We calculate the change in volume per atom and density of states near the Fermi level of 11 point defects in crystals that contain arsenic with LDA, running CP2K, and collect the results in this table.

| crystal | crystal structure | defect | change in volume (%) | DOS within 0.4 eV of the Fermi level (states/eV per atom) |
|---|---|---|---|---|
| B4AsN3 | P3m1 | 8.33% C | 1.1 | 0.04 |
| Ga2InSb2As | P3m1 | P-doped, cell of 24 atoms | -0.9 | 0.10 |
| In3AsPN | P3m1 | C-doped, cell of 24 atoms | -4.0 | 0.14 |
| BAsC2 | Pmm2 | 6.25% O, +1% biaxial strain in the (100) plane | 2.5 | 0.14 |
| Ga4As3N | Cm | 16.7% Ge | -0.3 | 0.15 |
| B2AsN | Pm | 16.7% Si | 28.6 | 0.17 |
| GaAl3As4 | C2/m | 6.25% Se, −1.2% biaxial strain in the (11-20) plane | 0.1 | 0.27 |
| ScAlInAs3 | P3m1 | 8.33% C | -3.6 | 0.27 |
| ZrAs | P6_3/mmc | 25% P | -2.5 | 0.30 |
| LaSb2As3 | Amm2 | 16.7% Sn, +1.5% biaxial strain in the (10-10) plane | 1.5 | 0.48 |
| InAs | rock salt | 12.5% Si | -0.5 | 0.49 |

The density of states near the Fermi level ranges from 0.04 states/eV per atom for B4AsN3 with 8.33% C to 0.49 states/eV per atom for InAs with 12.5% Si. We see no clear link between the change in volume per atom and the density of states near the Fermi level across this table.